# Ionisation energy and band gap for films that contain silicon

Using r2SCAN as implemented in VASP 6.6.1, the ionisation energy and band gap were calculated for 11 films that contain silicon. The results are shown below.

```
crystal,crystal structure,film,ionisation energy (eV),band gap (eV)
ZrSiC2(10-10),P6_3mc,8.5 Å,2.981,0.2
SrGaSiH(11-20),P3m1,4.2 Å,3.916,0.8
Si4GeSn(010),Imm2,"6.0 Å, H-capped",4.287,1.2
SiGe3(11-20),R3m,"4.0 Å, H-capped",5.083,2.4
Si3As3N(0001),P6_3/m,5.7 Å,5.561,1.2
Si3N4(0001),P6_3/m,4.4 Å,5.995,1.7
LiInSi2O6(001),C2/c,7.6 Å,6.253,2.1
Si2Ge2F(0001),–,"13 Å, H-capped, F at the surface",7.458,0.8
TiSiO4(010),Cmmm,6.3 Å,8.058,1.8
HfSiO4(110),I4_1/amd,4.6 Å,8.184,4.6
SiGeO4(001),P2_1,21.1 Å,8.345,3.5
```

In this set, no crystal has an ionisation energy above that of SiGeO4(001) (8.345 eV), and none has one below that of ZrSiC2(10-10) (2.981 eV). Crystals with a higher ionisation energy mostly have a larger band gap as well. Check Si2Ge2F(0001) and SiGe3(11-20) for yourself. Si2Ge2F(0001) has the higher ionisation energy (7.458 eV, against 5.083 eV for SiGe3(11-20)), yet its band gap (0.8 eV) is smaller than that of SiGe3(11-20) (2.4 eV).